The workflow computed volume per atom and density for 18 crystals of space group Cmcm. It used PET-OMat-S as the method and UPET 0.3.1 as the program. The results are collected in the following table. Unlike the other values, the mean atomic mass requires no calculation. The formula determines it.

| crystal | volume per atom (Å³) | mean atomic mass (u) | density (g/cm³) |
|---|---|---|---|
| SrBi2 | 34.6 | 168.53 | 8.08 |
| K2LiAs | 31.1 | 40.01 | 2.14 |
| LaAu | 27.9 | 167.94 | 9.98 |
| CaAg | 27.4 | 73.97 | 4.49 |
| K2CuP | 26.7 | 43.18 | 2.68 |
| Si | 22.0 | 28.09 | 2.12 |
| LaTiGe2 | 21.9 | 83.01 | 6.29 |
| B2SbP3 | 19.7 | 39.38 | 3.32 |
| YAlSi | 19.7 | 47.99 | 4.04 |
| Ga | 19.3 | 69.72 | 6.01 |
| ScZrHf2N | 18.8 | 101.43 | 8.98 |
| TiAl | 16.6 | 37.42 | 3.75 |
| SnPbO3 | 14.7 | 74.78 | 8.45 |
| ScB2P3 | 14.3 | 26.58 | 3.09 |
| Sb3N5 | 14.1 | 54.41 | 6.40 |
| Ta3N5 | 13.0 | 76.61 | 9.77 |
| VFeO4 | 12.4 | 28.46 | 3.80 |
| Co6Ir | 12.3 | 77.97 | 10.54 |

In this table, a higher density tends to go with a higher mean atomic mass. The tendency has exceptions. Compare VFeO4 with K2CuP. The density is 3.80 g/cm³ for VFeO4 and 2.68 g/cm³ for K2CuP, so it is higher for VFeO4. The mean atomic mass is 28.46 u for VFeO4 and 43.18 u for K2CuP, which is lower for VFeO4. Although the atoms of K2CuP are heavier than those of VFeO4, K2CuP has the lower density. This follows from the larger room its atoms occupy, with a volume per atom of 26.7 Å³ against 12.4 Å³. The 3 crystals that contain phosphorus have a mean density of 3.03 g/cm³. The other crystals have a mean density of 6.32 g/cm³.